For this report I calculated the minimum direct gap and ionisation energy of 8 films with (100) faces that contain oxygen with MS2, using VASP 6.6.1, and the results are collected in the table. The atomic positions and cell shapes come from a relaxation that I had done before with r2SCAN.

| crystal | crystal structure | film | minimum direct gap (eV) | ionisation energy (eV) |
|---|---|---|---|---|
| MgSb2O6(100) | P4_2/mnm | 9.5 Å | 2.167 | 8.43 |
| SiO2(100) | P4_12_12 | 7.6 Å | 6.134 | 8.09 |
| PbO2(100) | rutile | 12.5 Å | 0.400 | 7.71 |
| ZrO2(100) | P4_2/mnm | 9.7 Å | 4.248 | 7.65 |
| CaSO4(100) | Cmcm | 10.5 Å | 6.211 | 7.61 |
| HfSnO4(100) | Cmmm | 13.5 Å | 1.861 | 7.59 |
| BiPO4(100) | Cmcm | 10.5 Å | 3.535 | 7.47 |
| Al2O3(100) | C2/m | 17.4 Å | 5.068 | 6.94 |

Of all the crystals in the table, CaSO4(100) has the largest minimum direct gap (6.211 eV) and PbO2(100) the smallest (0.400 eV). The minimum direct gap and the ionisation energy do not seem to be related in any clear way here.